### Crystals of space group I4_1/a: lattice parameter a and band gap

PBEsol calculations in VASP gave the lattice parameter a and band gap listed here for 7 crystals of space group I4_1/a. Unlike the other columns, the mean atomic mass is fixed by the formula. As usual for PBEsol, band gaps are likely smaller than measured values.

| crystal | a (Å) | band gap (eV) | mean atomic mass (u) |
|---|---|---|---|
| LiAlH4 | 4.51 | 3.57 | 6 |
| KBrO4 | 5.52 | 3.12 | 30 |
| LaAsO4 | 5.18 | 3.96 | 46 |
| AgS4Br | 5.92 | 0.00 | 53 |
| In4Cu | 6.01 | 0.00 | 105 |
| In4Ag | 6.17 | 0.00 | 113 |
| In4Au | 6.17 | 0.00 | 131 |

Mean lattice parameter a: 6.12 Å for the 3 crystals that contain indium, 5.28 Å for the rest. Broadly, lattice parameter a and mean atomic mass rise together, so a larger lattice parameter a usually means a higher mean atomic mass. KBrO4 goes against this: its lattice parameter a is larger than that of LaAsO4 (5.52 Å against 5.18 Å), yet its mean atomic mass is lower (30 u against 46 u).